Table of mean nearest-neighbour distance and surface energy: films with (100) faces

Below are 10 films with (100) faces. Their mean nearest-neighbour distance and surface energy come from SevenNet-0 calculations run in SevenNet 0.13.0.

| crystal | crystal structure | film | mean nearest-neighbour distance (Å) | surface energy (J/m²) |
|---|---|---|---|---|
| TaW(100) | Cmmm | 9.7 Å | 2.72 | 3.2 |
| ZrHf3N4(100) | Imm2 | 4.8 Å | 2.11 | 2.1 |
| Co3Pd(100) | Imm2 | 7.7 Å | 2.41 | 2.0 |
| Co2NiPt3(100) | C2/m | 6.5 Å | 2.58 | 1.7 |
| TiVSi2Ge2(100) | C2 | 6.3 Å | 2.54 | 1.2 |
| Al4CuPt(100) | I422 | 12.3 Å | 2.54 | 1.0 |
| Co2SiGe(100) | P2_1 | 13.5 Å | 2.33 | 0.9 |
| NiPdSiGe(100) | Pmn2_1 | 6.9 Å | 2.35 | 0.9 |
| TiO2(100) | P4_2/mnm | 4.6 Å | 1.83 | 0.5 |
| NaLaCd4P4(100) | P2/m | 14.0 Å | 2.67 | 0.3 |

The mean nearest-neighbour distance is largest for TaW(100) (2.72 Å) and smallest for TiO2(100) (1.83 Å). The surface energies do not follow the mean nearest-neighbour distances in any clear way in these data.